Calculated quasiparticle mass enhancement and maximum instantaneous d-shell moment of crystals that contain sulfur

Below are 18 crystals that contain sulfur. Their quasiparticle mass enhancement and maximum instantaneous d-shell moment come from calculations with PBEsol+DMFT in w2dynamics. The relaxation of the structures was done beforehand, with PBEsol. The DMFT results are for the paramagnetic state at 600 K. The mean atomic mass follows from the formula alone. It is not a result of the calculations.

```
crystal            mean atomic mass (u)  mass enhancement  max. instantaneous moment of a d shell (μB)
Mn2NiS4 (C2/m)                     42.4               2.7                                        2.208
TaVS5 (P-1)                        56.0               1.6                                        1.958
Zr2HfVS8 (C222)                    55.7               1.8                                        1.940
VS2 (rutile)                       38.4               1.4                                        1.828
FeS (NiAs type)                    44.0               1.6                                        1.723
NbS (WC type)                      62.5               1.1                                        1.713
NbS (NiAs type)                    62.5               1.1                                        1.687
Zr2HfNbS8 (C222)                   59.2               1.1                                        1.681
Fe4SeS5 (C2)                       46.3               1.4                                        1.632
Ti3FeS6 (R-3)                      39.2               1.3                                        1.630
Fe2S3 (R-3c)                       41.6               1.3                                        1.614
Ti3CoS6 (R-3)                      39.5               1.7                                        1.522
Ti3NiS6 (R-3)                      39.5               1.3                                        1.508
NiS (rock salt)                    45.4               1.5                                        1.074
BaNiS3 (P6_3/mmc)                  58.4               1.1                                        1.029
HgPdS2 (P3m1)                      92.8               1.1                                        0.992
ZnCu3S4 (P-43m)                    48.0               1.0                                        0.540
ZnCuS2 (P-4m2)                     48.3               1.0                                        0.515
```

There is a trend in the table. Crystals with a larger maximum instantaneous d-shell moment tend to have a larger quasiparticle mass enhancement. NbS (WC type) does not fit the trend when compared with NiS. It has the larger maximum instantaneous d-shell moment of the two (1.713 μB and 1.074 μB). However, its quasiparticle mass enhancement is smaller (1.1 and 1.5). NbS (NiAs type) and Ti3CoS6 do not follow the trend either. The quasiparticle mass enhancement of NbS (NiAs type) (1.1) is smaller than the quasiparticle mass enhancement of Ti3CoS6 (1.7). This is even though the maximum instantaneous d-shell moment of NbS (NiAs type) (1.687 μB) is larger than that of Ti3CoS6 (1.522 μB). The mean maximum instantaneous d-shell moment is 1.909 μB for the 3 crystals that contain vanadium. It is 1.405 μB for the other crystals.